For 11 crystals of space group P3m1 that contain nitrogen, this entry gives band gaps as obtained from PBEsol calculations in PySCF. All structures were first relaxed with PBE. Mean atomic masses in the table come directly from the formulas, not from the calculations.

| crystal | mean atomic mass (u) | band gap (eV) |
|---|---|---|
| ScAlGaN3 | 30.6 | 1.27 |
| Al2GaN3 | 27.6 | 2.72 |
| ScGaIn2N4 | 50.0 | 0.74 |
| ScGaInN3 | 45.3 | 1.39 |
| NbVCN | 42.5 | 0.00 |
| ScAlN2 | 25.0 | 3.12 |
| EuSnN2 | 74.7 | 0.00 |
| AlGaBN3 | 24.9 | 2.87 |
| Sc2GaN3 | 33.6 | 1.91 |
| ZnSiN2 | 30.4 | 0.78 |
| Y2GaN3 | 48.3 | 0.50 |

- A mean band gap of 2.50 eV holds for the 4 crystals that contain aluminium. For the remaining crystals it is 0.76 eV.
- In most cases, a crystal whose band gap is larger has a lower mean atomic mass.
- Against the trend, ScGaIn2N4 combines a larger band gap than NbVCN (0.74 eV versus 0.00 eV) with a higher mean atomic mass (50.0 u versus 42.5 u).